The table holds 6 crystals of space group C2 that contain fluorine. It lists their density, formation energy and effective electron mass. VASP 6.6.1 was used to compute these with PBEsol.

```
crystal	density (g/cm³)	formation energy (eV/atom)	electron mass (mₑ)
Sc4N3F3	3.655	-2.550	1.84
Ge3SnF8	4.186	-2.127	0.86
GeSn3F8	4.752	-2.214	0.72
Y4N3F3	4.901	-2.543	0.57
Sc2In2P3F3	3.907	-1.677	0.21
Ga4N3F3	5.827	-1.179	0.20
```

Ga4N3F3 has the highest density in the table, at 5.827 g/cm³. Sc4N3F3 has the lowest, at 3.655 g/cm³. The density mostly falls as the effective electron mass grows. A few crystals may break this pattern. An exception: GeSn3F8 has an effective electron mass of 0.72 mₑ, above the 0.21 mₑ of Sc2In2P3F3. Its density, 4.752 g/cm³, is higher than the 3.907 g/cm³ of Sc2In2P3F3.